Calculated ionisation energy and electron affinity of films with (10-10) faces

The table below gives the ionisation energy and electron affinity of 9 films with (10-10) faces, all calculated with LDA in GPAW 26.7.0. Bear in mind that the structures were relaxed with a different method, PBE, before these runs.

<table>
<tr><th>crystal</th><th>crystal structure</th><th>film</th><th>ionisation energy (eV)</th><th>electron affinity (eV)</th></tr>
<tr><td>MgZnO2(10-10)</td><td>R-3m</td><td>4.4 Å</td><td>4.5</td><td>3.66</td></tr>
<tr><td>SiC(10-10)</td><td>wurtzite</td><td>21.4 Å, H-capped</td><td>4.9</td><td>2.50</td></tr>
<tr><td>GaP(10-10)</td><td>wurtzite</td><td>13.4 Å</td><td>5.4</td><td>4.08</td></tr>
<tr><td>CdTe(10-10)</td><td>wurtzite</td><td>8.1 Å</td><td>5.6</td><td>4.35</td></tr>
<tr><td>Si5PbC6(10-10)</td><td>P31m</td><td>4.8 Å</td><td>5.6</td><td>5.53</td></tr>
<tr><td>CdSe(10-10)</td><td>wurtzite</td><td>11.4 Å</td><td>6.0</td><td>4.96</td></tr>
<tr><td>MgZnSe2(10-10)</td><td>P6_3mc</td><td>10.8 Å</td><td>6.1</td><td>4.77</td></tr>
<tr><td>ZnO(10-10)</td><td>wurtzite</td><td>5.7 Å</td><td>6.3</td><td>4.99</td></tr>
<tr><td>AlInS3(10-10)</td><td>R-3</td><td>7.3 Å</td><td>6.6</td><td>5.25</td></tr>
</table>

Broadly, the higher the ionisation energy, the larger the electron affinity, though the rule is not strict. Take MgZnSe2(10-10) and Si5PbC6(10-10), which do not fit: the ionisation energy of MgZnSe2(10-10) is higher (6.1 eV, against 5.6 eV for Si5PbC6(10-10)), whilst its electron affinity is smaller (4.77 eV, against 5.53 eV). The ionisation energy ranges from 4.5 eV for MgZnO2(10-10) up to 6.6 eV for AlInS3(10-10).